### Computed maximum atomic spin moments of crystals of space group Pnma

Calculations with LDA in Quantum ESPRESSO were carried out for 8 crystals of space group Pnma. The table lists the resulting maximum atomic spin moments. The mean atomic mass column was taken from the formula, not from the calculations.

```
crystal  mean atomic mass (u)  max. spin moment of an atom (μB)
MnAs                    64.93                               1.5
FeB                     33.33                               1.1
MnO2                    28.98                               2.4
MnCoP                   48.28                               2.2
MnCuP                   49.82                               1.1
MnNiP                   48.20                               1.7
MnCoSi                  47.32                               2.1
LiMoPO5                 26.73                               0.7
```

The maximum atomic spin moment and the mean atomic mass appeared unrelated for this set. The largest maximum atomic spin moment in the table belonged to MnO2, at 2.4 μB, and the smallest to LiMoPO5, at 0.7 μB.